Band gaps across crystals that contain lanthanum

For 7 crystals that contain lanthanum I calculated the band gaps with LDA, using FLEUR MaX-R8.1. The results are in the table below. The crystal structures were relaxed with PBE+D3(BJ) before these calculations. I took the mean atomic mass straight from the formula, not from the calculations.

```
crystal            mean atomic mass (u)  band gap (eV)
LaCeTeI2 (R3m)                   132.09          0.000
LaBr2 (P6_3/mmc)                  99.57          0.000
LaTe3 (Cmcm)                     130.43          0.000
LaBiSe2O (P4/nmm)                104.37          0.640
LiLaO2 (P4/mmm)                   44.46          0.838
LaScTe3 (P3m1)                   113.33          0.938
LaAsI6 (R3)                      121.90          2.360
```

Between mean atomic mass and band gap there is no clear pattern in this table.